Calculated maximum gap near the Fermi level and maximum atomic spin moment of 9 point defects in crystals that contain oxygen (HSE06+D3(BJ), VASP 6.6.1). Before these calculations, each structure was relaxed with r2SCAN.

```
crystal     crystal structure                                      defect  max. gap near the Fermi level (eV)  max. spin moment of an atom (μB)
Na7Al3O8                  P-1  Al vacancy (site 3 of 3), cell of 35 atoms                               1.471                              0.73
Mg3Zn2CdO6               P3m1  Mg vacancy (site 2 of 3), cell of 35 atoms                               1.511                              0.49
InHO2                  Pmn2_1            F interstitial, cell of 33 atoms                               1.683                              0.34
MgZnSiO4                 Imma                Si vacancy, cell of 27 atoms                               2.494                              0.43
CaHClO                 P6_3mc                                     12.5% P                               2.964                              0.36
MgZnO2                 P4/mmm                Zn vacancy, cell of 31 atoms                               3.127                              0.14
SnSiO4                   Cmmm                Sn vacancy, cell of 23 atoms                               3.248                              0.41
Mg6ZnCdO8                P2/m  Mg vacancy (site 4 of 4), cell of 31 atoms                               3.728                              0.27
Al2SiO5                  Pnma  Al vacancy (4-fold site), cell of 31 atoms                               4.052                              0.74
```

No clear link between maximum gap near the Fermi level and maximum atomic spin moment appears in these data.